Below are the surface energy, work function and density of states near the Fermi level of 7 films with (10-10) faces. The values come from LDA calculations done in Quantum ESPRESSO, not from measurement.

| crystal | crystal structure | film | surface energy (J/m²) | work function (eV) | DOS within 0.2 eV of the Fermi level (states/eV per atom) |
|---|---|---|---|---|---|
| W2Mo(10-10) | P-3m1 | 7.7 Å | 3.89 | 4.669 | 0.883 |
| Ru(10-10) | hcp | 9.3 Å | 3.60 | 5.096 | 1.241 |
| RbC8(10-10) | P6/mmm | 12.8 Å | 3.04 | 3.326 | 0.538 |
| ZrMo2N3(10-10) | P6_322 | 4.3 Å | 2.72 | 3.523 | 0.658 |
| TiO(10-10) | P-62m | 7.1 Å | 2.40 | 3.803 | 0.726 |
| Ti(10-10) | P6/mmm | 12.9 Å | 2.39 | 3.863 | 1.290 |
| AlCo2Pb2(10-10) | P-3m1 | 10.4 Å | 1.69 | 4.149 | 0.957 |

As a rule, the density of states near the Fermi level tends to be higher where the work function is larger. Compare W2Mo(10-10) and Ti(10-10): W2Mo(10-10) has a larger work function, 4.669 eV against 3.863 eV, and still its density of states near the Fermi level of 0.883 states/eV per atom is lower than the 1.290 states/eV per atom of Ti(10-10). The work function ranges from 3.326 eV for RbC8(10-10) to 5.096 eV for Ru(10-10).